Data set: formation energy, minimum direct gap and volume per atom of crystals that contain niobium

This table lists the formation energy, minimum direct gap and volume per atom of 7 crystals that contain niobium. We calculate all values with PBEsol in VASP 6.6.1.

\begin{tabular}{lrrr}
\hline
crystal & formation energy (eV/atom) & minimum direct gap (eV) & volume per atom (Å³) \\
\hline
NbCu3Se3S (R3m) & -0.5292 & 1.84 & 21.386 \\
Rb2NbBiO6 (Fm-3m) & -1.8661 & 0.21 & 13.953 \\
NbTlO4 (Cmmm) & -1.8809 & 1.36 & 13.164 \\
Nb2AuBiO6 (Pmm2) & -1.9278 & 0.81 & 12.980 \\
Lu2NbVO8 (C2) & -3.1379 & 2.61 & 11.531 \\
Sc2TaNbO8 (Pnc2) & -3.1634 & 3.08 & 11.452 \\
NbAlO4 (P-42\_1m) & -2.8102 & 2.88 & 10.548 \\
\hline
\end{tabular}

At -0.5292 eV/atom, the formation energy of NbCu3Se3S is the highest in the table. Sc2TaNbO8 sits at the other end with -3.1634 eV/atom. A higher formation energy generally goes with a larger volume per atom in this table. Compare NbAlO4 with Lu2NbVO8: NbAlO4 has a higher formation energy (-2.8102 eV/atom against -3.1379 eV/atom), and still its volume per atom is smaller (10.548 Å³ against 11.531 Å³). Calculations of this kind cannot tell whether every crystal here can be made. Some of them exist only on paper.